### Calculated Grüneisen parameter, maximum zone-centre phonon frequency without LO shift and linear thermal expansion coefficient at 300 K for crystals with the rock-salt structure

This page lists the Grüneisen parameter, maximum zone-centre phonon frequency without LO shift and linear thermal expansion coefficient at 300 K of 11 crystals with the rock-salt structure. I calculated all values with PBE in Quantum ESPRESSO 7.5.

```
crystal  Grüneisen parameter at 300 K  max. phonon at Γ, no LO shift (cm⁻¹)  linear thermal expansion at 300 K (×10⁻⁶/K)
NaBr                            1.760                                 122.8                                           44
CaTe                            1.529                                 149.5                                           17
SrS                             1.500                                 173.2                                           15
CaS                             1.508                                 215.7                                           15
YSe                             2.032                                 199.8                                           14
CdO                             1.998                                 229.3                                           14
CaO                             1.651                                 257.0                                           13
YS                              1.887                                 281.8                                           12
LaS                             1.675                                 252.1                                           11
NbC                             2.053                                 518.4                                            6
HfC                             1.624                                 426.2                                            6
```

Maximum zone-centre phonon frequency without LO shift ranges from 122.8 cm⁻¹ for NaBr up to 518.4 cm⁻¹ for NbC. On the whole, maximum zone-centre phonon frequency without LO shift falls as linear thermal expansion coefficient at 300 K rises in this table, with some exceptions. CaS does not fit the trend. Compared with YSe, its linear thermal expansion coefficient at 300 K is larger (15 ×10⁻⁶/K against 14 ×10⁻⁶/K), while its maximum zone-centre phonon frequency without LO shift is higher (215.7 cm⁻¹ against 199.8 cm⁻¹).